## Calculated minimum direct gaps: crystals that contain tellurium

The table below lists the minimum direct gaps of 10 crystals that contain tellurium, calculated with HSE06@PBE in GPAW 26.7.0. For the structure relaxation, rev-vdW-DF2 was used, which is not the method behind the values shown here. You do not need a calculation for the mean atomic mass: it is determined by the formula alone.

\begin{tabular}{lrr}
\hline
crystal & mean atomic mass (u) & minimum direct gap (eV) \\
\hline
GeSnTe2 (P2\_1/m) & 112 & 0.457 \\
GaIn7TeSe7 (P3m1) & 97 & 0.634 \\
GeTe (Cmcm) & 100 & 0.853 \\
SnPbTeSe (Pmn2\_1) & 133 & 0.864 \\
CdSnTeSe (Pmn2\_1) & 109 & 1.034 \\
WMo3Te3Se5 (P3m1) & 104 & 1.268 \\
WMoTe4 (Cm) & 132 & 1.484 \\
WMo3Te4S4 (Pm) & 93 & 1.532 \\
WTeS (P6\_3mc) & 114 & 1.995 \\
SiAs2TeO8 (Pm) & 36 & 3.195 \\
\hline
\end{tabular}

No clear connection between the mean atomic mass and the minimum direct gap can be seen in this table. The minimum direct gap ranges from 0.457 eV for GeSnTe2 to 3.195 eV for SiAs2TeO8.

Keep in mind that these results do not show whether every crystal here can actually be made, and some are known only from calculations.